Listed below are 9 crystals that contain aluminium. For each, the longitudinal speed of sound and Debye temperature were calculated with MACE-MPA-0, using MACE 0.3.16.

```
crystal             longitudinal speed of sound (km/s)  elastic Debye temperature (K)
AlGa2SbAs2 (P3m1)                                  4.4                          268.9
Al8Sb3As3P2 (P3m1)                                 5.6                          334.3
Al3NiCu2 (P-3m1)                                   5.8                          387.5
MnZnAlCu (P4mm)                                    5.3                          393.2
Al2CoCu (R3m)                                      5.8                          405.4
Sc2AlGa (Cmmm)                                     5.8                          410.6
AlInCdO4 (Imma)                                    6.0                          438.8
Ti6AlSnC2 (Fm-3m)                                  7.0                          528.2
Al2NiRu (P4/mmm)                                   7.0                          561.2
```

Crystals with a higher longitudinal speed of sound mostly have a higher Debye temperature as well. This is a tendency, and exceptions occur. Al8Sb3As3P2 and MnZnAlCu go against this tendency. Al8Sb3As3P2 has the higher longitudinal speed of sound of the two (5.6 km/s against 5.3 km/s). Yet its Debye temperature is lower (334.3 K against 393.2 K).

Some crystals in this list exist only on paper. The calculations do not show whether they can be made.